The following 8 crystals of space group I2_12_12_1 were calculated with GFN1-xTB. The program was tblite 0.8.0. The table shows their lattice parameter a and lattice parameter b. One column differs in kind. The mean atomic mass follows from the formula and is not a calculated result.

```
crystal     a (Å)  mean atomic mass (u)   b (Å)
AlIn3P4      5.87                 61.92  5.8684
Si3Ge4Sn     5.79                 61.69  5.7649
AlGa3As2P2   5.67                 55.99  5.6719
Al3InAs2P2   5.65                 50.94  5.6690
AlGaAsP      5.63                 50.65  5.6210
Al4AsP3      5.56                 34.47  5.5560
SiGe2SnC4    4.61                 42.51  4.6278
SiC          4.34                 20.05  4.6171
```

Of all entries, AlIn3P4 has the largest lattice parameter a (5.87 Å). At the other end stands SiC, with 4.34 Å. Without exception, the order by lattice parameter a matches the order by lattice parameter b.

These calculations cannot tell us whether every crystal listed can be made. Some are known only on paper.